For 16 point defects in crystals that contain silicon, the defect formation energy, maximum shift of a host atom and maximum gap near the Fermi level given below were calculated with PBEsol in VASP 6.6.1.

```
crystal     crystal structure                                                                   defect  defect formation energy (eV)  max. shift of a host atom (Å)  max. gap near the Fermi level (eV)
YScSi2O7                   C2                                             Si vacancy, cell of 32 atoms                          13.2                            0.9                               2.882
Si3SnO8                  Immm                                O vacancy (site 2 of 3), cell of 35 atoms                           3.9                            0.8                               2.979
Si                       R-3m  O interstitial, −2% biaxial strain in the (111) plane, cell of 33 atoms                          −2.6                            0.4                               0.402
SiO2                   P6_322                                O vacancy (site 2 of 2), cell of 35 atoms                           1.1                            0.4                               5.386
SiGeO4                 P2_1/c                      O vacancy (next to 1 Ge and 2 Si), cell of 35 atoms                           5.4                            0.3                               2.772
Si2PbC3                P6_3mc                         C-on-Si antisite (site 2 of 2), cell of 36 atoms                           4.6                            0.3                               0.339
MgSiAs2                 I-42d                                        Li interstitial, cell of 33 atoms                           0.3                            0.2                               0.972
ScNbSi2O8               I-4m2                        Nb-on-Si antisite (site 1 of 2), cell of 36 atoms                           3.0                            0.2                               2.792
Si7Sn                    Amm2                                      Si-on-Sn antisite, cell of 32 atoms                          −0.7                            0.2                               0.299
SiGe2SnO8                  C2                                      Si-on-Ge antisite, cell of 24 atoms                          −3.5                            0.2                               3.025
ZrSi3O8                  Cmmm                               O vacancy (next to 3 Si), cell of 23 atoms                           6.1                            0.1                               1.194
Be2SiGeAs4                I-4                        Si-on-Be antisite (site 2 of 2), cell of 40 atoms                           2.2                            0.1                               0.418
SiSnC2                 P6_3mc                                        Cu interstitial, cell of 33 atoms                           4.0                            0.1                               1.167
Mg2SiSnO6                  R3                                      Mg-on-Sn antisite, cell of 40 atoms                           1.9                            0.1                               3.538
Si2GeN4                  Imma                        Ge-on-Si antisite (4-fold site), cell of 28 atoms                           2.0                            0.1                               2.021
Si5Ge                      Cm                       Ge-on-Si antisite (site 5 of 10), cell of 36 atoms                           0.1                            0.0                               0.307
```

The lowest defect formation energy, −3.5 eV, belongs to the Si-on-Ge antisite in SiGe2SnO8, and the highest, 13.2 eV, to the Si vacancy in YScSi2O7. Ranked by defect formation energy, the crystals show no orderly sequence in maximum shift of a host atom. The defects are neutral, and their energies refer to atoms exchanged with the pure elements.